We calculated the effective hole mass and elastic constant C33 of 9 crystals that contain magnesium with PBEsol, using the unnamed plane-wave code, and list them in the following table.

```
crystal     structure  hole mass (mₑ)  C33 (GPa)
MgSn2Br6        P-31m            0.50      43.91
Mg2GaAgTe4      I-42m            0.29      52.79
MgZnCd2Te4        I-4            0.22      54.99
Mg2ZnHgS4       I-42m            0.44      75.62
Mg4CdSe2S3        R3m            0.59      82.55
MgZn2CdS4        P3m1            0.51     119.80
Mg2GeO4         P-3m1            5.39     321.59
La2MgSiO6         R-3            1.76     351.42
MgGeN2           R-3m            0.70     433.25
```

Crystals with a higher elastic constant C33 tend to have a larger effective hole mass as well. Exceptions exist. One is MgZnCd2Te4, whose elastic constant C33 of 54.99 GPa is higher than the 43.91 GPa of MgSn2Br6, while its effective hole mass of 0.22 mₑ is smaller than the 0.50 mₑ of MgSn2Br6. A further departure occurs for MgGeN2 and Mg2GeO4: although MgGeN2 has a higher elastic constant C33 (433.25 GPa versus 321.59 GPa), its effective hole mass (0.70 mₑ) is smaller than that of Mg2GeO4 (5.39 mₑ).